## Table of band gap, formation energy and volume per atom for crystals that contain oxygen

I calculated the band gap, formation energy and volume per atom of 10 crystals that contain oxygen with PBEsol in VASP, and the table below lists the results. Unlike the other columns, the mean atomic mass needs no calculation, since the formula fixes it.

| crystal | structure | band gap (eV) | formation energy (eV/atom) | volume per atom (Å³) | mean atomic mass (u) |
|---|---|---|---|---|---|
| Sc2FeSO3 | P-6m2 | 0.0 | -2.289 | 14.3 | 32 |
| Hf2TiMoO8 | P-42m | 0.0 | -3.020 | 10.3 | 52 |
| Na2PdGeO4 | P-3m1 | 0.0 | -0.896 | 13.8 | 36 |
| PbZrO3 | P4mm | 2.1 | -2.562 | 14.4 | 69 |
| La4CuPtO8 | Cmmm | 0.0 | -2.695 | 14.3 | 67 |
| CsGaTeO | Pmm2 | 0.0 | -1.016 | 28.8 | 87 |
| Zn2CdTe2O | Cm | 0.0 | -0.556 | 22.9 | 86 |
| TiAlBi2O6 | P4/mmm | 0.0 | -2.111 | 11.4 | 59 |
| Li4Ti2SiGeO10 | P-4m2 | 3.5 | -2.615 | 10.4 | 21 |
| Mg2ZrSnO6 | Fm-3m | 0.9 | -2.115 | 13.1 | 35 |

In this set the volume per atom is smallest for Hf2TiMoO8 (10.3 Å³) and largest for CsGaTeO (28.8 Å³). On the whole, the volume per atom is larger where the mean atomic mass is higher. An exception I find is TiAlBi2O6, whose mean atomic mass (59 u) is higher than that of Sc2FeSO3 (32 u) while its volume per atom (11.4 Å³) is smaller than that of Sc2FeSO3 (14.3 Å³). I see the same kind of exception for Hf2TiMoO8 and Mg2ZrSnO6. With 52 u, Hf2TiMoO8 has a higher mean atomic mass than Mg2ZrSnO6 with 35 u, but its volume per atom of 10.3 Å³ is smaller than the 13.1 Å³ of Mg2ZrSnO6. Mean volume per atom: 10.7 Å³ over the 3 crystals that contain titanium, 17.4 Å³ over the rest.